Below are calculated values for 18 crystals that contain copper. The table gives the density, volume per atom and formation energy, computed with rev-vdW-DF2 in VASP. The mean atomic mass is not a result of the calculations. It follows from the formula.

| crystal | density (g/cm³) | volume per atom (Å³) | formation energy (eV/atom) | mean atomic mass (u) |
|---|---|---|---|---|
| Cu2PBr (P-6m2) | 4.8 | 20.726 | 0.0877 | 59.5 |
| Cu2Ag5Sn5 (P3m1) | 8.5 | 20.515 | 0.1408 | 105.0 |
| NiCuTeSe (Pmm2) | 7.0 | 19.610 | -0.1103 | 82.2 |
| ZnCu3S4 (P4mm) | 4.2 | 19.121 | -0.0885 | 48.0 |
| Cu3Se2S (P4/nmm) | 5.8 | 18.206 | -0.1053 | 63.4 |
| CuPb2Cl2O2 (I4/mmm) | 7.6 | 18.165 | -1.1446 | 83.0 |
| CuSn5O6 (P4mm) | 6.1 | 17.127 | -1.2948 | 62.8 |
| CdCuSn2O4 (P4mm) | 6.1 | 16.339 | -0.9977 | 59.7 |
| Cu2GeSnO4 (Cm) | 5.2 | 15.359 | -0.9027 | 47.8 |
| CuPt7 (Fm-3m) | 19.8 | 14.985 | -0.0722 | 178.6 |
| CuSnO2 (Pm) | 6.4 | 13.860 | -0.9259 | 53.6 |
| MgCuO2 (P4/nmm) | 3.8 | 13.248 | -1.5006 | 30.0 |
| Cu3GeO4 (C2/m) | 5.5 | 12.368 | -0.7197 | 40.9 |
| CuGeO2 (Cmc2_1) | 6.0 | 11.697 | -0.9278 | 42.0 |
| MgCuO2 (Cm) | 4.5 | 11.071 | -1.6036 | 30.0 |
| CuSbH4 (Cmmm) | 4.9 | 10.736 | 0.5270 | 31.6 |
| CuAsH4 (Cmmm) | 4.4 | 8.968 | 0.5052 | 23.8 |
| CuPH4 (Cmmm) | 3.3 | 8.195 | 0.4883 | 16.4 |

- Cu2PBr has the largest volume per atom in the table, 20.726 Å³. CuPH4 has the smallest, 8.195 Å³.
- The volume per atom and the mean atomic mass tend to rise together. A larger volume per atom usually comes with a higher mean atomic mass.
- Cu2PBr and CuPt7 go against this. Cu2PBr has a larger volume per atom (20.726 Å³ against 14.985 Å³), yet its mean atomic mass is lower (59.5 u against 178.6 u).
- The 3 crystals that contain hydrogen have a mean volume per atom of 9.300 Å³. The others have a mean of 16.160 Å³.
- Only one element differs along CuPH4 8.195 Å³, CuAsH4 8.968 Å³, CuSbH4 10.736 Å³, each time one row further down the group. Each step raises the volume per atom.